# Table of mean nearest-neighbour distance, formation energy and density for crystals of space group P4/mmm

For 7 crystals of space group P4/mmm I calculated the mean nearest-neighbour distance, formation energy and density with LDA in VASP 6.6.1. The results are in the table that follows.

```
crystal,mean nearest-neighbour distance (Å),formation energy (eV/atom),density (g/cm³)
MgHgTeSe,2.86,-0.541,7.512
BaCaPb2O6,2.26,-1.925,7.690
Sr2TiSnO6,2.11,-3.092,5.915
Ti2TaRu3,2.63,-0.613,11.252
NiAgIr2,2.64,0.405,16.860
TiPbTeO2,2.33,-1.474,7.795
ZrRuPb2O6,2.14,-2.016,9.082
```

I find the highest formation energy for NiAgIr2, 0.405 eV/atom, and the lowest formation energy for Sr2TiSnO6, −3.092 eV/atom. Crystals with a larger mean nearest-neighbour distance tend to have a higher formation energy as well, though not in every case. I find that MgHgTeSe and NiAgIr2 break the tendency. MgHgTeSe has the larger mean nearest-neighbour distance (2.86 Å to 2.64 Å), while its formation energy, −0.541 eV/atom, is lower than that of NiAgIr2, 0.405 eV/atom. Crystals that contain oxygen (4 of them) average −2.127 eV/atom in formation energy, while the remaining ones average −0.250 eV/atom. LDA usually gives volumes slightly smaller than measured, and so densities slightly too high.